### Table of calculated bulk modulus, Debye temperature and Poisson's ratio for crystals of three elements

This section reports calculated bulk modulus, Debye temperature and Poisson's ratio for 17 crystals of three elements. All values were obtained with r2SCAN as implemented in VASP.

```
crystal          structure  bulk modulus (GPa)  elastic Debye temperature (K)  Poisson's ratio
MgCdSe2                R3m               51.00                            213           0.3545
GaIn3P4                 Pm               71.51                            330           0.2731
ThLaAg4             P6/mmm               69.57                            185           0.3471
CaTiO3    cubic perovskite              192.09                            797           0.2515
Ga5BAs6               P3m1               78.43                            369           0.2350
CaMgSe2             P4/mmm               57.72                            364           0.2228
In2AsP                Pmm2               62.66                            275           0.2829
Co2IrSn3              Cmmm              154.72                            356           0.2762
CdCN2                 R-3m               99.01                            315           0.3904
AgGaS2               I-42d               69.17                            252           0.3662
Sc3InC               Pm-3m              103.45                            539           0.1669
Cs4SeS                R-3m               14.36                            111           0.3332
PdSnS               Pca2_1              104.23                            325           0.2909
Si3GeC2             Cmc2_1              159.44                            812           0.1798
Ca4As2O             I4/mmm               62.43                            425           0.2058
GaAuTe2              I-42d               54.00                            185           0.3244
In2AsP               P-4m2               63.41                            276           0.2833
```

- Across the table, the Poisson's ratio tends to decrease as the Debye temperature increases, though not in every case.
- One departure from the trend concerns CdCN2 and GaAuTe2. With a Debye temperature of 315 K, CdCN2 lies above GaAuTe2 at 185 K, but its Poisson's ratio, 0.3904, is higher than that of GaAuTe2, 0.3244.
- The tendency likewise fails for AgGaS2 relative to Cs4SeS. With values of 252 K and 111 K, the Debye temperature of AgGaS2 is higher, whereas its Poisson's ratio (0.3662) is higher than that of Cs4SeS (0.3332).
- Averaged over the 3 crystals that contain calcium, the Poisson's ratio is 0.2267. For the others, the average is 0.2931.
- At the two ends of the range in Poisson's ratio are Sc3InC, with 0.1669, and CdCN2, with 0.3904.